Point defects in crystals that contain tantalum: maximum shift of a host atom and density of states near the Fermi level

The maximum shift of a host atom and density of states near the Fermi level shown for these 9 point defects in crystals that contain tantalum come from r2SCAN calculations run in the unnamed code.

```
crystal,crystal structure,defect,max. shift of a host atom (Å),DOS within 0.4 eV of the Fermi level (states/eV per atom)
Ta2BP,R-3m,"O interstitial, cell of 29 atoms",0.2,0.33
TaWSi4,Cmmm,"Ta-on-W antisite, cell of 36 atoms",0.0,0.23
TaNb2N3,P-6m2,"Nb-on-Ta antisite, cell of 24 atoms",0.0,0.09
Ta5NbN6,Pm,"Nb-on-Ta antisite (site 5 of 5), cell of 24 atoms",0.0,0.10
TaSi2,P6_222,"O interstitial, cell of 28 atoms",0.2,0.26
Ba3Ti2TaO9,P4/mmm,"Ti vacancy, cell of 29 atoms",0.2,0.33
Zr2Ta5C7,C2/m,"C vacancy (site 3 of 4), cell of 27 atoms",0.1,0.28
TiTaNb2C4,P4mm,"Ti vacancy, cell of 31 atoms",0.1,0.27
TaNbAl6,Cmmm,"Al vacancy (site 1 of 3), cell of 31 atoms",0.1,0.28
```

Crystals with a higher density of states near the Fermi level tend to have a larger maximum shift of a host atom, though not in every case. One exception is the C vacancy in Zr2Ta5C7. It has a higher density of states near the Fermi level than the O interstitial in TaSi2, 0.28 states/eV per atom against 0.26 states/eV per atom, but a smaller maximum shift of a host atom, 0.1 Å against 0.2 Å. A mean density of states near the Fermi level of 0.18 states/eV per atom holds for the 4 crystals that contain niobium, and one of 0.29 states/eV per atom for the others.